# Computed maximum shift of a host atom, maximum gap near the Fermi level and outward shift of the neighbours of point defects in crystals that contain oxygen

The following table gives the maximum shift of a host atom, maximum gap near the Fermi level and outward shift of the neighbours of 8 point defects in crystals that contain oxygen. The values are results of PBEsol calculations carried out in Quantum ESPRESSO.

| crystal | crystal structure | defect | max. shift of a host atom (Å) | max. gap near the Fermi level (eV) | mean outward shift of neighbours (Å) |
|---|---|---|---|---|---|
| LaYO3 | P3m1 | O vacancy (site 3 of 9), cell of 44 atoms | 0.1 | 2.867 | 0.02 |
| HfTiO4 | P-42_1m | Ti-on-Hf antisite, cell of 24 atoms | 0.1 | 2.082 | -0.08 |
| Al3GaO6 | R3 | Ga vacancy, cell of 39 atoms | 0.2 | 4.551 | 0.13 |
| AgAuO | Cmme | Au-on-Ag antisite, cell of 24 atoms | 0.2 | 0.412 | -0.09 |
| AlGaIn2O6 | R3 | O vacancy (next to 1 Al and 1 Ga), cell of 39 atoms | 0.2 | 1.377 | 0.12 |
| Al2O3 | C2/m | Al vacancy (6-fold site), cell of 29 atoms | 0.4 | 4.638 | 0.20 |
| NaLiNb2O6 | R3 | Li-on-Nb antisite (site 1 of 2), cell of 40 atoms | 0.4 | 2.088 | 0.10 |
| Ta3NbO10 | Amm2 | Ta vacancy (site 1 of 3), cell of 27 atoms | 0.8 | 1.260 | -0.14 |

Sorting the table by outward shift of the neighbours shows the maximum gap near the Fermi level increasing for the most part. The tendency fails for the O vacancy in AlGaIn2O6 relative to the O vacancy in LaYO3: the outward shift of the neighbours is larger for the O vacancy in AlGaIn2O6 (0.12 Å, as against 0.02 Å), whereas the maximum gap near the Fermi level is smaller (1.377 eV, as against 2.867 eV). The maximum gap near the Fermi level ranges from 0.412 eV for the Au-on-Ag antisite in AgAuO to 4.638 eV for the Al vacancy in Al2O3. Dividing the table by whether the crystals contain aluminium gives a mean maximum gap near the Fermi level of 3.522 eV for the 3 that do and 1.742 eV for those that do not.